Results for crystals of four elements: Poisson's ratio, effective hole mass and formation energy

This table holds Poisson's ratio, effective hole mass and formation energy of 6 crystals of four elements, all worked out by calculation in SIESTA with LDA.

| crystal | Poisson's ratio | hole mass (mₑ) | formation energy (eV/atom) |
|---|---|---|---|
| Li2TaNbO6 (R-3) | 0.2355 | 1.58 | -3.140 |
| Sr2SiGeO6 (Fm-3m) | 0.2031 | 0.87 | -2.963 |
| Hf2BrN2Cl (R3m) | 0.3065 | 0.96 | -2.351 |
| CsRb2TaO8 (I-42m) | 0.3411 | 3.71 | -1.877 |
| Mg4AsBr4Cl (P-6) | 0.3835 | 1.77 | -1.560 |
| Cd4TeSeS2 (I-42m) | 0.3809 | 0.19 | -0.531 |

Mg4AsBr4Cl has the highest Poisson's ratio in the table, at 0.3835, and Sr2SiGeO6 the lowest, at 0.2031. On the whole, the formation energy is higher where the Poisson's ratio is higher. One exception: Li2TaNbO6 has a higher Poisson's ratio than Sr2SiGeO6, 0.2355 against 0.2031, but a lower formation energy, -3.140 eV/atom against -2.963 eV/atom. Taking the 3 crystals that contain oxygen, the Poisson's ratio averages 0.2599, against 0.3570 for the remainder.

Not all of these crystals need be possible to make. Some of them exist only on paper, and calculations like these cannot tell which.